Calculated ionisation energy and minimum direct gap for films with (010) faces

Here are 10 films with (010) faces, each with its ionisation energy and minimum direct gap. None of these numbers is measured. They come from r2SCAN calculations that I ran in VASP. Before these calculations, I had relaxed the crystal structures with PBEsol.

```
crystal          crystal structure                     film  ionisation energy (eV)  minimum direct gap (eV)
ZrO2(010)                     Pnma                    6.0 Å                    7.72                      5.5
Sr2Ca2H7Br(010)                  –  14 Å, Br at the surface                    6.09                      3.8
Cd5Te4Se(010)                  R3m                    4.5 Å                    5.62                      2.4
Al2AsP(010)                 Pmc2_1                   13.6 Å                    5.61                      1.9
Sr2ZnWO6(010)               P2_1/c                    5.6 Å                    5.40                      3.5
Ga2HgSe2(010)                 C2/m                    5.6 Å                    5.31                      1.0
LaY2ScO6(010)                    –   8 Å, Sc at the surface                    5.08                      3.5
Al2GaInSb4(010)                 Cm                    6.6 Å                    4.94                      0.4
Ga3SbAs2(010)                 Imm2                   18.6 Å                    4.74                      0.9
Ba2Sn(010)                    Pnma                   11.1 Å                    2.45                      0.4
```

The minimum direct gap and the ionisation energy largely move in step: the larger the one, the higher the other, as a rule. LaY2ScO6(010) and Al2AsP(010) break the pattern. With 3.5 eV, LaY2ScO6(010) has the larger minimum direct gap (against 1.9 eV for Al2AsP(010)), while its ionisation energy of 5.08 eV is lower than the 5.61 eV of Al2AsP(010).